For 7 crystals of space group Immm, we calculated the electronic permittivity and formation energy with PBEsol, using the unnamed code. The results are collected in the table below.

<table>
<tr><th>crystal</th><th>electronic relative permittivity</th><th>formation energy (eV/atom)</th></tr>
<tr><td>CaMg3C8</td><td>4.2</td><td>0.41</td></tr>
<tr><td>Ca3MgC8</td><td>3.9</td><td>0.23</td></tr>
<tr><td>Li4AgBr2Cl3</td><td>3.7</td><td>−1.49</td></tr>
<tr><td>NaLi5CdBr8</td><td>3.6</td><td>−1.53</td></tr>
<tr><td>SrMg2O3</td><td>3.6</td><td>−2.71</td></tr>
<tr><td>Sr2CaF6</td><td>2.3</td><td>−3.95</td></tr>
<tr><td>NaLi2F3</td><td>2.0</td><td>−2.83</td></tr>
</table>

- Crystals with a higher formation energy tend to have a higher electronic permittivity as well, although the trend is not strict.
- An example that departs from the trend is NaLi2F3. Its formation energy of −2.83 eV/atom lies above the −3.95 eV/atom of Sr2CaF6, yet its electronic permittivity is lower: 2.0 against 2.3.
- The highest formation energy in the table belongs to CaMg3C8 (0.41 eV/atom), and the lowest to Sr2CaF6 (−3.95 eV/atom).